Results for crystals that contain rubidium: volume per atom, density and band gap

The following table gives calculated values for 16 crystals that contain rubidium: the volume per atom, density and band gap, obtained with r2SCAN+rVV10 in VASP. Of the listed quantities, the mean atomic mass is the one that does not depend on the calculations, since the formula determines it.

| crystal | structure | volume per atom (Å³) | density (g/cm³) | mean atomic mass (u) | band gap (eV) |
|---|---|---|---|---|---|
| Rb2CaH2Cl2 | P4/mmm | 28.4 | 2.37 | 40.56 | 4.2 |
| RbLi4La | P6/mmm | 36.7 | 1.90 | 42.02 | 0.0 |
| RbNbO3 | cubic perovskite | 13.1 | 5.74 | 45.27 | 1.9 |
| Rb2PtH4 | I4/mmm | 20.2 | 4.34 | 52.86 | 2.8 |
| RbOs2C6 | Fd-3m | 18.8 | 5.27 | 59.78 | 0.0 |
| RbCdCl3 | cubic perovskite | 27.8 | 3.63 | 60.85 | 2.5 |
| RbOs2O6 | Fd-3m | 14.4 | 7.19 | 62.44 | 0.0 |
| RbWO3 | cubic perovskite | 12.5 | 8.46 | 63.46 | 0.0 |
| Rb2S | antifluorite | 38.3 | 2.93 | 67.67 | 2.3 |
| RbOs2S6 | Fd-3m | 23.8 | 5.11 | 73.14 | 0.0 |
| Rb2PtC2 | P-3m1 | 25.7 | 5.03 | 78.01 | 1.2 |
| Rb2SnBr6 | Fm-3m | 33.0 | 4.30 | 85.45 | 1.5 |
| Rb2TeBr6 | Fm-3m | 34.1 | 4.21 | 86.44 | 2.0 |
| Rb3AuO | Pm-3m | 32.6 | 4.78 | 93.87 | 0.2 |
| Rb2Te | antifluorite | 51.0 | 3.24 | 99.51 | 2.2 |
| RbOs2Se6 | Fd-3m | 27.1 | 6.39 | 104.42 | 0.0 |

The largest volume per atom belongs to Rb2Te, at 51.0 Å³. The smallest volume per atom belongs to RbWO3, at 12.5 Å³. Crystals with a larger volume per atom tend to have a lower density, though not without exception. Not every pair follows the tendency. Rb2TeBr6 has the larger volume per atom (34.1 Å³, compared with 28.4 Å³ for Rb2CaH2Cl2), yet its density is higher (4.21 g/cm³, compared with 2.37 g/cm³). The higher density of Rb2TeBr6 comes from its heavier atoms. On average they weigh 86.44 u, while those of Rb2CaH2Cl2 weigh 40.56 u, and this more than makes up for the larger volume per atom of Rb2TeBr6. Along the series RbOs2O6 14.4 Å³, RbOs2S6 23.8 Å³, RbOs2Se6 27.1 Å³, where one element moves down its group, the volume per atom rises at each step. The 4 crystals that contain oxygen have a mean volume per atom of 18.1 Å³. For the others, the mean is 30.4 Å³.